Calculations with r2SCAN in VASP give the minimum direct gap, ionisation energy and electron affinity of the 11 films with (110) faces shown in the table. All structures are those obtained by prior relaxation with PBEsol.

| crystal | crystal structure | film | minimum direct gap (eV) | ionisation energy (eV) | electron affinity (eV) |
|---|---|---|---|---|---|
| CsKS(110) | half-Heusler | 5.5 Å | 2.235 | 3.113 | 0.896 |
| SrO(110) | rock salt | 3.6 Å | 2.265 | 3.272 | 1.007 |
| SrCaPBr(110) | – | 9 Å, Ca at the surface | 0.885 | 3.392 | 2.507 |
| SnPbTe2(110) | – | 10 Å, Sn at the surface | 0.333 | 4.048 | 3.715 |
| SiGe(110) | zinc blende | 9.8 Å, H-capped | 1.321 | 4.675 | 3.354 |
| InSb(110) | – | 9 Å, Sb at the surface | 1.139 | 4.738 | 3.765 |
| MgO(110) | rock salt | 14.9 Å | 2.686 | 4.826 | 2.140 |
| Al3P2N(110) | – | 12 Å, N at the surface | 1.006 | 4.939 | 3.933 |
| MgCdSe2(110) | Pmn2_1 | 7.6 Å | 1.484 | 5.728 | 4.340 |
| CdO(110) | zinc blende | 9.0 Å | 0.745 | 5.834 | 5.088 |
| TiSnS4(110) | Imma | 5.0 Å | 1.010 | 6.234 | 5.224 |

Ionisation energy and electron affinity tend to rise together, a higher ionisation energy mostly going with a larger electron affinity. Although the ionisation energy of MgO(110) is higher than that of SnPbTe2(110) (4.826 eV against 4.048 eV), its electron affinity is smaller (2.140 eV against 3.715 eV). The largest electron affinity, 5.224 eV, belongs to TiSnS4(110), the smallest, 0.896 eV, to CsKS(110).